Calculated density and band gap of crystals that contain selenium

This page collects calculated density and band gap for 17 crystals that contain selenium. The calculations used rSCAN as implemented in GPAW.

| crystal | density (g/cm³) | band gap (eV) |
|---|---|---|
| AlInSe2 (P4/mmm) | 5.4 | 0.00 |
| CuSe (rock salt) | 7.1 | 0.00 |
| YSe (rock salt) | 5.9 | 0.00 |
| GeSe (rock salt) | 5.7 | 0.00 |
| GeSnSe2 (P4/mmm) | 5.8 | 0.00 |
| InSe (rock salt) | 6.4 | 0.00 |
| ZrSe2 (fluorite) | 5.8 | 0.00 |
| CdSe (NiAs type) | 6.8 | 0.51 |
| NaSbSe2 (R-3m) | 4.9 | 0.91 |
| CdPbSe2 (P3m1) | 5.9 | 1.19 |
| ZnCdSe2 (P3m1) | 5.4 | 1.20 |
| CuBSeS (P-4) | 5.0 | 1.84 |
| Rb2Se (antifluorite) | 3.2 | 2.13 |
| MgSe (rock salt) | 4.2 | 2.44 |
| SrSe (rock salt) | 4.5 | 2.65 |
| KLiSe (P4/nmm) | 2.8 | 3.17 |
| Li2Se (antifluorite) | 2.9 | 3.44 |

Crystals with a larger band gap mostly have a lower density. An exception appears with CdPbSe2, whose band gap of 1.19 eV exceeds that of AlInSe2 (0.00 eV). Its density, 5.9 g/cm³, is nevertheless higher than that of AlInSe2, 5.4 g/cm³.